This table lists the density and volume per atom of 8 crystals of two elements, which I calculated with PBE in VASP. The mean atomic mass is not a result of the calculations. It follows directly from each formula.

```
crystal  structure  density (g/cm³)  mean atomic mass (u)  volume per atom (Å³)
Cd2Au       rutile             8.30                 140.6                 28.14
Zr2B      P4_2/mmc             4.66                  64.4                 22.95
LiBr     rock salt             3.45                  43.4                 20.89
Nb2W      P6_3/mmc            11.31                 123.2                 18.09
NdS5         F-43m             4.86                  50.8                 17.36
BeP           P3_2             2.38                  20.0                 13.96
Li3H2       P4/mbm             0.75                   4.6                 10.07
Be8H         P-42m             1.76                   8.1                  7.68
```

Crystals with a higher mean atomic mass mostly have a larger volume per atom as well. Nb2W has a higher mean atomic mass than Zr2B (123.2 u against 64.4 u), yet its volume per atom is smaller (18.09 Å³ against 22.95 Å³). The volume per atom ranges from 7.68 Å³ for Be8H up to 28.14 Å³ for Cd2Au.